**Calculated density, formation energy and Fermi velocity of crystals of space group I4/mmm**

For 6 crystals of space group I4/mmm, the density, formation energy and Fermi velocity listed here come from calculations with PBE, carried out in GPAW.

| crystal | density (g/cm³) | formation energy (eV/atom) | mean Fermi velocity (×10⁵ m/s) |
|---|---|---|---|
| TaAl2Pt | 11.17 | -0.2957 | 3.482 |
| Au2Pd | 16.10 | -0.0670 | 7.810 |
| TiAl2W | 7.58 | -0.2229 | 4.280 |
| LiCu3 | 6.71 | -0.0428 | 8.894 |
| CoSi2 | 5.26 | -0.1005 | 5.764 |
| Pt3W | 20.63 | -0.2409 | 4.123 |

TaAl2Pt has the lowest formation energy in the table (-0.2957 eV/atom), and LiCu3 the highest (-0.0428 eV/atom). Sorting the crystals by Fermi velocity gives exactly the same order as sorting them by formation energy, without a single exception.